Crystals of three elements: calculated density and volume per atom

The table lists the density and volume per atom of 11 crystals of three elements, as calculated with PBE in VASP 6.6.1. The mean atomic mass in the table is not a result of the calculations but follows from the formula.

```
crystal,structure,density (g/cm³),volume per atom (Å³),mean atomic mass (u)
W3Sn2P,P6/mmm,11.09,20.47,136.65
Sr4Ta2O,P4mm,5.74,30.08,104.05
Ga4BiSb3,P-43m,5.73,30.91,106.64
PrMgH,P-6m2,5.20,17.68,55.41
Ba2SnF6,Fm-3m,5.10,18.37,56.37
CsLaGe,R-3m,4.75,40.16,114.82
Al3TeO4,Pm-3m,3.93,14.40,34.07
SiGeS3,P-6m2,3.17,20.61,39.38
GaSi2S2,I4/mmm,2.09,30.13,38.00
Mg2BeS3,Pmmm,1.83,23.30,25.63
Mg3BeS,Pm-3m,1.74,21.79,22.80
```

A tendency is seen for the density to rise with the mean atomic mass: a higher mean atomic mass mostly goes with a higher density. Against the trend, a higher mean atomic mass is found for CsLaGe than for Sr4Ta2O (114.82 u and 104.05 u), whereas the density of CsLaGe is lower: 4.75 g/cm³, compared with 5.74 g/cm³.

Although the atoms of CsLaGe are heavier on average, its density is lower than that of Sr4Ta2O. The reason is that more room is taken up per atom in CsLaGe, 40.16 Å³ compared with 30.08 Å³, and density is given by the mean atomic mass over the volume per atom. The density ranges from 1.74 g/cm³ for Mg3BeS to 11.09 g/cm³ for W3Sn2P. The 4 crystals that contain sulfur have a mean density of 2.21 g/cm³. For the others, the mean is 5.93 g/cm³.